### Crystals of space group R3m: formation energy and elastic constant C13

Below are the formation energy and elastic constant C13 for 12 crystals of space group R3m. All values were calculated with vdW-DF-cx using SIESTA.

| crystal | formation energy (eV/atom) | C13 (GPa) |
|---|---|---|
| WS2 | -1.03 | 15 |
| Mg2PBr | -0.84 | 13 |
| Al2PN | -0.78 | 66 |
| Mg2PI | -0.75 | 10 |
| ZnPbSeS | -0.64 | 55 |
| AlInPCl | -0.61 | 15 |
| GePbSeS | -0.54 | 43 |
| InSe | -0.50 | 15 |
| AlCdSbSe | -0.38 | 32 |
| AlHgSbSe | -0.28 | 35 |
| Hg2PI | -0.21 | 15 |
| GaIn3Sb2As2 | -0.13 | 27 |

The formation energy and the elastic constant C13 show no clear relation in this table. For the formation energy, the extremes are GaIn3Sb2As2 at -0.13 eV/atom and WS2 at -1.03 eV/atom. Whether each of these crystals can be made is not shown by calculations of this kind, and a few of them exist only on paper.